The following table holds 7 crystals that contain sodium. For each of them the elastic constant C44 and bulk modulus were calculated with SevenNet-0, and the program used was SevenNet.

```
crystal    structure  C44 (GPa)  bulk modulus (GPa)
NaLaTi2O6     P4/mmm       72.6                 173
Na2NbVO6       Fm-3m       63.7                 171
NaInF4          R-3m       28.0                  58
Na2LiSbO4      P-6m2       29.4                  54
NaInO         P4/mmm       21.3                  43
Na6IBrO2      P4/mmm       21.3                  36
Ba3Na2Sr3        R3m        5.6                  19
```

There is a tendency for the bulk modulus and the elastic constant C44 to rise together: crystals with a higher bulk modulus usually have a higher elastic constant C44. NaInF4 and Na2LiSbO4 go against the tendency. Although the bulk modulus of NaInF4 is higher (58 GPa versus 54 GPa), its elastic constant C44 is lower than that of Na2LiSbO4 (28.0 GPa versus 29.4 GPa). Of all the crystals in the table, NaLaTi2O6 has the highest bulk modulus, 173 GPa, and Ba3Na2Sr3 the lowest, 19 GPa.